Table of maximum atomic spin moment and work function for films that contain silicon

I used VASP with r2SCAN to calculate the maximum atomic spin moment and work function for 9 films that contain silicon. The table gives the values I obtained. All structures were taken from an earlier relaxation with PBEsol.

```
crystal         crystal structure                    film  max. spin moment of an atom (μB)  work function (eV)
NdAu2Si2(100)              I4/mmm                   4.3 Å                               3.0                4.18
LaMn2Si2(101)              I4/mmm                   7.4 Å                               3.2                4.36
Ti4Co5Si6(110)                  –  9 Å, Ti at the surface                               0.1                4.63
VSi2(0001)                 P6_422                   6.3 Å                               1.3                4.19
FeCo2Si(110)              Heusler                   5.9 Å                               3.1                4.81
Mn2RuSi(110)                F-43m                   4.0 Å                               3.8                4.36
TiVSi4(110)                  F222                   6.0 Å                               1.5                4.33
MnSi(001)                   P2_13                   4.5 Å                               3.2                4.39
CdCoIrSi(110)                P4mm                   4.0 Å                               1.6                4.63
```

- I found the largest maximum atomic spin moment for Mn2RuSi(110), at 3.8 μB, while the smallest belongs to Ti4Co5Si6(110), at 0.1 μB.
- I could not find any clear relation between the work function and the maximum atomic spin moment in this table.
- NdAu2Si2(100) and VSi2(0001) have nearly the same work function (4.18 eV and 4.19 eV), but their maximum atomic spin moments are clearly different, at 3.0 μB and 1.3 μB.